## Calculated mean nearest-neighbour distance, band gap and ionisation energy of films with (100) faces

Calculations with PBEsol in GPAW provide the mean nearest-neighbour distance, band gap and ionisation energy of the 7 films with (100) faces gathered in the table below.

\begin{tabular}{lrrrrr}
\hline
crystal & crystal structure & film & mean nearest-neighbour distance (Å) & band gap (eV) & ionisation energy (eV) \\
\hline
ZrO2(100) & Pca2\_1 & 5.3 Å & 2.00 & 3.72 & 7.4 \\
Al2O3(100) & C2/m & 11.5 Å & 1.80 & 4.40 & 7.0 \\
GaInS2(100) & Pmn2\_1 & 7.6 Å & 2.40 & 1.04 & 5.8 \\
AlFeF5(100) & Immm & 3.6 Å & 1.80 & 0.42 & 5.1 \\
Si3Ge2C(100) & Imm2 & 3.6 Å & 1.99 & 0.79 & 5.0 \\
BaCaZr2O6(100) & Imm2 & 5.8 Å & 2.07 & 3.46 & 5.0 \\
NaAs(100) & P2\_12\_12\_1 & 5.9 Å & 2.64 & 0.31 & 3.7 \\
\hline
\end{tabular}

Among these crystals the band gap is largest for Al2O3(100), at 4.40 eV, and smallest for NaAs(100), at 0.31 eV. The band gap and the ionisation energy tend to go together: where the band gap is larger, the ionisation energy is mostly higher as well.

A departure from this tendency is seen for BaCaZr2O6(100) and AlFeF5(100). Of the two, BaCaZr2O6(100) has the larger band gap, 3.46 eV compared with 0.42 eV, whereas its ionisation energy, 5.0 eV, is lower than the 5.1 eV of AlFeF5(100). Among the 3 crystals that contain oxygen, the band gap is 3.86 eV on average, while the remaining crystals give a mean of 0.64 eV.